# Crystals of space group R3m: minimum direct gaps

GPAW calculations with r2SCAN provided the minimum direct gaps of the 13 crystals of space group R3m in the table. The column of mean atomic mass depends only on the formula of each crystal, not on the calculations.

| crystal | minimum direct gap (eV) | mean atomic mass (u) |
|---|---|---|
| ScAlN2 | 3.57 | 25.0 |
| ZnSiO3 | 3.26 | 28.3 |
| KAsCO | 3.61 | 35.5 |
| ScInO3 | 2.84 | 41.6 |
| KS3Br | 1.93 | 43.0 |
| RbS3Cl | 1.85 | 43.4 |
| B2SbAs | 1.57 | 54.6 |
| BeCd3SeS3 | 1.94 | 65.2 |
| MgZnTe2 | 1.88 | 86.2 |
| ZnInAsTe | 0.61 | 95.7 |
| Cd2TeS | 0.45 | 96.1 |
| Tl3AsSe3 | 0.96 | 132.1 |
| HgCdTe2 | 0.23 | 142.1 |

KAsCO has the largest minimum direct gap in the table, 3.61 eV. The smallest value, 0.23 eV, belongs to HgCdTe2. The table shows a tendency for the minimum direct gap and the mean atomic mass to vary in opposite directions. BeCd3SeS3 departs from this tendency: its minimum direct gap is larger than that of RbS3Cl (1.94 eV against 1.85 eV), yet its mean atomic mass is higher (65.2 u against 43.4 u).